The transverse speed of sound, formation energy, Young's modulus and volume per atom of crystals of space group I4/mmm

This table brings together 10 crystals of space group I4/mmm and reports their transverse speed of sound, formation energy, Young's modulus and volume per atom, which we compute with PET-MAD-S 1.6 in UPET 0.3.1.

```
crystal	transverse speed of sound (km/s)	formation energy (eV/atom)	Young's modulus (GPa)	volume per atom (Å³)
Na2Ga3	1.8	-0.17	32	23.02
Y2AlIn5	2.2	-0.50	81	23.57
Zr2Zn	2.2	-0.22	87	20.37
Cu5Ag3	2.2	0.12	121	13.74
Nb4WMo3	2.4	-0.07	157	16.91
TiMo2	3.0	-0.18	191	15.97
ZrHf4N5	3.3	-1.92	331	11.73
Ti2Nb2CN3	4.5	-1.42	343	10.37
Hf3C2N	3.6	-1.45	409	12.20
TiTa2W2C5	3.6	-0.45	421	10.60
```

The transverse speed of sound ranges from 1.8 km/s for Na2Ga3 to 4.5 km/s for Ti2Nb2CN3. The transverse speed of sound and the Young's modulus mostly rise together in this table. Compare Ti2Nb2CN3 with TiTa2W2C5: the transverse speed of sound of Ti2Nb2CN3, 4.5 km/s, exceeds that of TiTa2W2C5, 3.6 km/s, yet the Young's modulus of Ti2Nb2CN3, 343 GPa, is lower than the 421 GPa of TiTa2W2C5. Averaged over the 3 crystals that contain carbon, the transverse speed of sound comes to 3.9 km/s, compared with 2.4 km/s for the rest.